**Computed values of substitution energy and change in volume per atom in point defects in crystals that contain nitrogen**

Below are substitution energy and change in volume per atom for 9 point defects in crystals that contain nitrogen. Every value is a calculated result. The calculations used PET-OMat-S+D3(BJ) and were run in UPET 0.3.1.

```
crystal        crystal structure                                                               defect  substitution energy (eV)  change in volume (%)
AgBC4N4                    P-43m                                            P-doped, cell of 40 atoms                       1.9                −0.934
ScAlN2                        Cm                                           Mg-doped, cell of 24 atoms                       3.2                −0.798
InAlN2                    Pmc2_1  Ge-doped, +0.8% biaxial strain in the (001) plane, cell of 32 atoms                       0.2                −1.020
Ba3SrH6Se12N2                P-6                                            S-doped, cell of 24 atoms                      −0.4                −0.588
Al3GaB2N6                     Cm                                           Pb-doped, cell of 36 atoms                       6.9                 3.397
BN                      wurtzite                                            P-doped, cell of 36 atoms                       6.4                 5.037
GaAl3N4                    P-43m                                           Pb-doped, cell of 32 atoms                       5.8                 3.234
Si2N2O                    Cmc2_1                                            S-doped, cell of 40 atoms                       3.5                 1.679
Al2GaIn3N6                    Cm                                            C-doped, cell of 48 atoms                       3.6                 0.592
```

The change in volume per atom and the substitution energy mostly rise together. Where the change in volume per atom is larger, the substitution energy is usually higher too. S-doped Ba3SrH6Se12N2 and P-doped AgBC4N4 are an example of an exception. Although the change in volume per atom of S-doped Ba3SrH6Se12N2 is larger, at −0.588 % against −0.934 %, its substitution energy is lower, at −0.4 eV against 1.9 eV.

All defects are treated as neutral. The defect energies assume that atoms are exchanged with the pure elements.